# The minimum direct gaps of crystals of space group Pmm2 compared

Here we look at 7 crystals of space group Pmm2. Their minimum direct gaps, given in the table, come from calculations with HSE03 carried out in VASP 6.6.1. The crystal structures used here had been relaxed beforehand with another method, r2SCAN. The mean atomic mass in the table is not a result of the calculations but follows directly from the formula. We should add that calculations like these do not establish that all of the crystals can be made. Some of them exist only on paper.

| crystal | minimum direct gap (eV) | mean atomic mass (u) |
|---|---|---|
| InCuSeS | 0.730 | 72.35 |
| ScNbPb2O6 | 3.281 | 64.83 |
| Ba2TiPbO6 | 1.710 | 62.57 |
| Ba2HfTiO6 | 3.894 | 59.70 |
| ScCuSeS | 2.549 | 54.88 |
| Ba2TiSnO6 | 3.796 | 53.72 |
| GaBAsP | 0.926 | 46.61 |

Of all the crystals in the table, Ba2HfTiO6 has the largest minimum direct gap, 3.894 eV, and InCuSeS the smallest, 0.730 eV. The mean atomic mass does not follow the minimum direct gap in any obvious way here. Averaging the minimum direct gap over the 4 crystals that contain oxygen gives 3.170 eV, compared with 1.402 eV for the rest.